### Calculated volume per atom and density of crystals of two elements

We calculated the volume per atom and density of 12 crystals of two elements with r2SCAN, using the unnamed code, and list them in the following table. The mean atomic mass is not a calculated result but follows from the chemical formula.

| crystal | structure | volume per atom (Å³) | density (g/cm³) | mean atomic mass (u) |
|---|---|---|---|---|
| TiN | Cm | 10.6 | 4.9 | 31 |
| In2O3 | Pnma | 11.9 | 7.8 | 56 |
| Cu3Rh | Cmmm | 12.2 | 10.0 | 73 |
| NbCo2 | cubic Laves | 12.4 | 9.4 | 70 |
| AlRh | CsCl type | 13.2 | 8.2 | 65 |
| Hf3C2 | P4/mbm | 13.6 | 13.7 | 112 |
| Ru8W | I4/mmm | 13.8 | 13.3 | 110 |
| Ti2Al | P6_3/mmc | 16.5 | 4.1 | 41 |
| MnSn | P6/mmm | 18.9 | 7.6 | 87 |
| Nb2S5 | C2/c | 23.0 | 3.6 | 49 |
| Na9Si4 | P6_3/mmc | 23.5 | 1.7 | 25 |
| PtBi2 | P31m | 26.8 | 12.7 | 204 |

Of all entries, PtBi2 has the largest volume per atom, at 26.8 Å³, and TiN the smallest volume per atom, at 10.6 Å³. The values of density scatter without a clear dependence on volume per atom. The relation used here is density = mean atomic mass / volume per atom. Mass in u and volume in Å³ give g/cm³ after multiplication by 1.6605.